Take 10 crystals that contain tellurium. Their Poisson's ratio, elastic constant C12 and formation energy were worked out with PBE in GPAW 26.7.0, and that is what the table shows.

| crystal | Poisson's ratio | C12 (GPa) | formation energy (eV/atom) |
|---|---|---|---|
| Sn2TeS (P4/mmm) | 0.249 | 47.27 | -0.258 |
| Cd4TeSe3 (P-43m) | 0.345 | 36.86 | -0.578 |
| ZnTe (zinc blende) | 0.279 | 34.03 | -0.469 |
| Cd3TeSeS (P3m1) | 0.350 | 33.49 | -0.553 |
| CdTe (rock salt) | 0.325 | 29.86 | -0.279 |
| Cd2TeS (R3m) | 0.336 | 29.33 | -0.513 |
| Ge4TeSe3 (R3m) | 0.237 | 23.59 | -0.185 |
| Sn2TeSe (R-3m) | 0.237 | 21.37 | -0.348 |
| MgHg2Te3 (I-4m2) | 0.334 | 18.91 | -0.415 |
| NbTe4 (P4/mcc) | 0.234 | 14.49 | -0.330 |

On the whole, the higher the Poisson's ratio, the lower the formation energy, as a rule rather than without fail. Compare Sn2TeS with NbTe4. The Poisson's ratio is higher for Sn2TeS (0.249 against 0.234), but the formation energy of Sn2TeS is higher (-0.258 eV/atom against -0.330 eV/atom). Of all the crystals here, the Poisson's ratio is highest for Cd3TeSeS (0.350) and lowest for NbTe4 (0.234).